Table of density and volume per atom, crystals with the bcc structure

The table below lists the density and volume per atom of 10 crystals with the bcc structure, calculated with revPBE in VASP 6.6.1.

```
crystal  density (g/cm³)  volume per atom (Å³)
Ca                   1.5                 44.09
Mg                   1.7                 23.33
Ge                   6.1                 19.74
Pb                  10.6                 32.60
Cr                   7.4                 11.71
Ir                  21.0                 15.22
W                   18.7                 16.32
Hf                  13.1                 22.69
Ga                   5.9                 19.70
Rb                   1.4                 99.35
```

Crystals with a higher density tend to have a smaller volume per atom. Pb and Ga run against this tendency. Pb has the higher density of the two (10.6 g/cm³ against 5.9 g/cm³), yet its volume per atom is larger (32.60 Å³ against 19.70 Å³). Density follows from the mean atomic mass and the volume per atom. For Pb the heavier atoms, at 207 u on average against 70 u for Ga, more than compensate for its larger volume per atom, so Pb is the denser.

The densities obtained with revPBE are likely to be slightly low, since this method usually overestimates volumes a little.